### Comparing ionisation energy, mean nearest-neighbour distance, surface energy and minimum direct gap across films that contain boron

The table below lists the ionisation energy, mean nearest-neighbour distance, surface energy and minimum direct gap of 11 films that contain boron, and every value in it was calculated with PBE in the unnamed plane-wave code.

| crystal | crystal structure | film | ionisation energy (eV) | mean nearest-neighbour distance (Å) | surface energy (J/m²) | minimum direct gap (eV) |
|---|---|---|---|---|---|---|
| BAsO4(100) | I-4 | 4.6 Å | 6.38 | 1.494 | 1.3 | 2.826 |
| AlBN2(010) | Pmc2_1 | 15.1 Å | 5.22 | 1.665 | 2.7 | 2.198 |
| BAs(110) | zinc blende | 15.3 Å | 5.08 | 2.060 | 1.5 | 1.435 |
| BP(110) | zinc blende | 20.9 Å | 5.49 | 1.953 | 2.0 | 1.408 |
| GaBP2(11-20) | P3m1 | 3.5 Å | 5.57 | 1.983 | 0.4 | 1.330 |
| InB3Sb2P2(11-20) | R3m | 3.7 Å | 4.96 | 2.080 | 0.4 | 1.234 |
| AlBSb2(11-20) | R3m | 4.0 Å | 5.15 | 2.320 | 0.4 | 1.105 |
| InBP2(11-20) | P3m1 | 7.3 Å | 4.84 | 2.100 | 0.0 | 1.003 |
| GaInBAs3(11-20) | P3m1 | 7.9 Å | 4.79 | 2.292 | 0.2 | 0.979 |
| AlGaBAs3(11-20) | P3m1 | 9.6 Å | 4.96 | 2.262 | 0.4 | 0.902 |
| InBPN(11-20) | P3m1 | 8.4 Å | 4.83 | 1.770 | 0.6 | 0.480 |

There is a clear inverse trend between the mean nearest-neighbour distance and the surface energy. On the whole, the crystals with a larger mean nearest-neighbour distance show a lower surface energy. An exception can be found in AlBSb2(11-20) and InBP2(11-20). With 2.320 Å, AlBSb2(11-20) has a larger mean nearest-neighbour distance than InBP2(11-20) with 2.100 Å, yet its surface energy (0.4 J/m²) is higher than the surface energy of InBP2(11-20) (0.0 J/m²). Another case worth looking at is BAs(110), whose mean nearest-neighbour distance of 2.060 Å is larger than the 1.770 Å of InBPN(11-20), while its surface energy of 1.5 J/m² is nevertheless higher than the 0.6 J/m² we find for InBPN(11-20). BP(110) and GaBP2(11-20) are close in mean nearest-neighbour distance, at 1.953 Å and 1.983 Å, but they differ clearly in surface energy, which is 2.0 J/m² for BP(110) and 0.4 J/m² for GaBP2(11-20). Reading down the column, we find that the mean nearest-neighbour distance is largest for AlBSb2(11-20), at 2.320 Å, and smallest for BAsO4(100), at 1.494 Å.